# A table of volume per atom, minimum direct gap and density for crystals that contain aluminium

Using VASP with HSE06, I calculated the volume per atom, minimum direct gap and density of 13 crystals that contain aluminium, and these are the values. Unlike the other columns, the mean atomic mass follows directly from the formula.

| crystal | volume per atom (Å³) | minimum direct gap (eV) | density (g/cm³) | mean atomic mass (u) |
|---|---|---|---|---|
| Al2SbAs (P3m1) | 26.0 | 0.99 | 4.00 | 62.7 |
| Al2Ru (Fddd) | 13.6 | 1.75 | 6.30 | 51.7 |
| AlCd2AgTe4 (I-42m) | 33.1 | 1.76 | 5.46 | 108.8 |
| Al2BAs3 (Imm2) | 19.5 | 1.78 | 4.11 | 48.3 |
| Al3BP4 (Amm2) | 18.1 | 1.80 | 2.47 | 27.0 |
| AlAgSe2 (P-4m2) | 24.7 | 1.83 | 4.92 | 73.2 |
| Al5InAs6 (P3m1) | 23.7 | 1.88 | 4.08 | 58.3 |
| AlGaAsP (Pmm2) | 21.6 | 2.17 | 3.89 | 50.7 |
| Al3InN4 (P3m1) | 11.6 | 2.67 | 4.51 | 31.5 |
| Al4C3 (R-3m) | 11.4 | 2.94 | 2.99 | 20.6 |
| AlAuS2 (R-3m) | 19.4 | 3.08 | 6.17 | 72.0 |
| Al3InN4 (Pmm2) | 11.5 | 3.33 | 4.55 | 31.5 |
| AlSiCN (P3m1) | 10.3 | 5.43 | 3.26 | 20.3 |

The volume per atom ranges from 10.3 Å³ for AlSiCN to 33.1 Å³ for AlCd2AgTe4. Crystals with a larger volume per atom mostly have a higher mean atomic mass as well. Compared with Al2Ru, Al2BAs3 has a larger volume per atom (19.5 Å³ against 13.6 Å³) and still a mean atomic mass that is lower (48.3 u against 51.7 u). Taking the 3 crystals that contain nitrogen separately, I get a mean volume per atom of 11.1 Å³. The other crystals average 21.1 Å³.